### Crystals of space group Pmm2: mean nearest-neighbour distance, formation energy, Debye temperature and bulk modulus

The table below lists mean nearest-neighbour distance, formation energy, Debye temperature and bulk modulus for 13 crystals of space group Pmm2. All values were calculated with SevenNet-l3i5 in SevenNet.

```
crystal      mean nearest-neighbour distance (Å)  formation energy (eV/atom)  elastic Debye temperature (K)  bulk modulus (GPa)
VMoN2                                      2.107                     −0.7442                         657.05              342.37
Ti2NbCo8W                                  2.467                     −0.2608                         393.94              206.09
MnFe2Ni5Pd4                                2.544                     −0.0575                         391.76              192.39
Co6NiPd                                    2.473                      0.0389                         415.99              186.65
TaNb3Sb2As2                                2.702                     −0.3482                         287.68              153.87
TaWMo2As4                                  2.561                     −0.2305                         291.49              130.56
NiCu5Sn2                                   2.618                     −0.0426                         238.39              116.94
Ag3Pd3Sn2                                  2.831                     −0.2869                         197.70              113.92
Ti2SnPb3O9                                 2.026                     −2.0060                         274.42               61.49
Al5InSb2As4                                2.556                     −0.3343                         271.60               57.23
AlIn5Sb2As4                                2.648                     −0.2232                         205.51               46.90
In6Sb3AsP2                                 2.698                     −0.1643                         200.86               43.75
Cd4Te3S                                    2.729                     −0.4965                         161.84               37.02
```

VMoN2 has the highest bulk modulus in the table, at 342.37 GPa. Cd4Te3S has the lowest, at 37.02 GPa. Crystals with a higher Debye temperature mostly have a higher bulk modulus as well. It is a tendency, not a strict rule. Against this, Ti2SnPb3O9 has a higher Debye temperature than NiCu5Sn2 (274.42 K against 238.39 K). Its bulk modulus, 61.49 GPa, is lower than that of NiCu5Sn2, 116.94 GPa. A further case is Al5InSb2As4 next to Ag3Pd3Sn2. The Debye temperature is 271.60 K for Al5InSb2As4 and 197.70 K for Ag3Pd3Sn2, which makes it higher for Al5InSb2As4. The bulk modulus of Al5InSb2As4, at 57.23 GPa, is still lower than that of Ag3Pd3Sn2, at 113.92 GPa. The 3 crystals that contain indium have a mean bulk modulus of 49.29 GPa. The others average 154.13 GPa.